The table gives mean nearest-neighbour distance and maximum zone-centre phonon frequency without LO shift of 6 crystals of space group Pm-3m. These are calculated values, obtained with SevenNet-0 in SevenNet 0.13.0.

```
crystal   mean nearest-neighbour distance (Å)  max. phonon at Γ, no LO shift (cm⁻¹)
Ca3SnSe                                 2.935                                   337
Cr4C3N                                  2.048                                   408
Li3OF                                   1.988                                   753
In8Ag3Au                                2.907                                   128
Zr3VC4                                  2.311                                   619
HfTa3C4                                 2.257                                   591
```

Ca3SnSe has the largest mean nearest-neighbour distance in the table, at 2.935 Å. Li3OF has the smallest, at 1.988 Å. Sorting by maximum zone-centre phonon frequency without LO shift roughly reverses the order by mean nearest-neighbour distance. A higher maximum zone-centre phonon frequency without LO shift mostly means a smaller mean nearest-neighbour distance. Zr3VC4 and Cr4C3N go against this. Zr3VC4 has the higher maximum zone-centre phonon frequency without LO shift (619 cm⁻¹ against 408 cm⁻¹), yet its mean nearest-neighbour distance is larger: 2.311 Å against 2.048 Å.